## Table of maximum atomic spin moment and gap between filled and empty levels for point defects in crystals that contain oxygen

Here I collect 16 point defects in crystals that contain oxygen and give their maximum atomic spin moment and gap between filled and empty levels, each calculated with HSE06 using VASP 6.6.1. The geometries were fixed in advance by a relaxation with PBE, and these calculations used them as they were.

| crystal | crystal structure | defect | max. spin moment of an atom (μB) | gap between filled and empty levels (eV) |
|---|---|---|---|---|
| Rb2Sn2O3 | R-3m | Sn vacancy, cell of 27 atoms | 0.0 | 0.20 |
| BaZrO3 | cubic perovskite | Ba vacancy, cell of 39 atoms | 0.1 | 0.00 |
| AlInO3 | R32 | 25% Cd | 0.1 | 0.00 |
| Si2SnO6 | C2 | Ga-doped, cell of 36 atoms | 0.2 | 0.00 |
| CaCu2O2 | I4_1/amd | 12.5% N | 0.2 | 0.75 |
| NaLiCl2O8 | Amm2 | Te-doped, cell of 24 atoms | 0.3 | 0.29 |
| MgO | I4/mmm | P-doped, +0.8% biaxial strain in the (001) plane, cell of 54 atoms | 0.3 | 0.00 |
| SrCaW2O8 | I-4 | Ta-doped, cell of 24 atoms | 0.3 | 0.29 |
| Cs2O | R-3m | Cs vacancy, cell of 35 atoms | 0.5 | 0.28 |
| NaCuO2 | C2/m | 16.7% F | 0.5 | 0.34 |
| ZrTi2Pb3O9 | Pmm2 | 11.1% N | 0.5 | 0.52 |
| NbVO5 | Cc | 10% N | 0.6 | 1.44 |
| V2MoO8 | – | Hf-doped, sheet, cell of 33 atoms | 0.7 | 2.77 |
| TiSiO4 | P-6m2 | Si vacancy, cell of 35 atoms | 0.8 | 0.93 |
| Li6Hf2O7 | C2/c | V-doped, cell of 30 atoms | 1.0 | 3.04 |
| Zr3GeO8 | I-42m | 16.7% V | 1.0 | 2.98 |

A larger maximum atomic spin moment usually goes with a larger gap between filled and empty levels here. The Cs vacancy in Cs2O and CaCu2O2 with 12.5% N go against this: with 0.5 μB against 0.2 μB, the Cs vacancy in Cs2O has the larger maximum atomic spin moment, while its gap between filled and empty levels (0.28 eV) is smaller than that of CaCu2O2 with 12.5% N (0.75 eV).